For 7 crystals of space group R-3m that contain selenium, the formation energy, lattice parameter a and minimum optical phonon frequency given here come from PBE calculations run in CP2K 2026.2.

```
crystal   formation energy (eV/atom)   a (Å)  min. optical phonon at Γ (cm⁻¹)
HgAsSe2                      -0.0467  4.0010                               58
AgAu3Se2                      0.0858  4.0451                               42
HgSnSe2                      -0.2448  4.2253                               57
Li3AgSe2                     -0.7355  4.2262                              -54
HgPbSe2                      -0.2919  4.2776                               30
Pb7Se3S4                     -0.5608  4.3095                               23
HgPb3Se4                     -0.4358  4.3532                               30
```

In general, the minimum optical phonon frequency is higher where the formation energy is higher. AgAu3Se2 and HgAsSe2 go against this tendency: AgAu3Se2 has the higher formation energy (0.0858 eV/atom against -0.0467 eV/atom), yet its minimum optical phonon frequency is lower (42 cm⁻¹ against 58 cm⁻¹). The mean minimum optical phonon frequency is 44 cm⁻¹ for the 4 crystals that contain mercury and 4 cm⁻¹ for all others. HgAsSe2 has the highest minimum optical phonon frequency in the table (58 cm⁻¹), and Li3AgSe2 has the lowest minimum optical phonon frequency (-54 cm⁻¹).

Phonon frequencies below zero in this table are imaginary frequencies. Their presence means the structure is not stable in this form.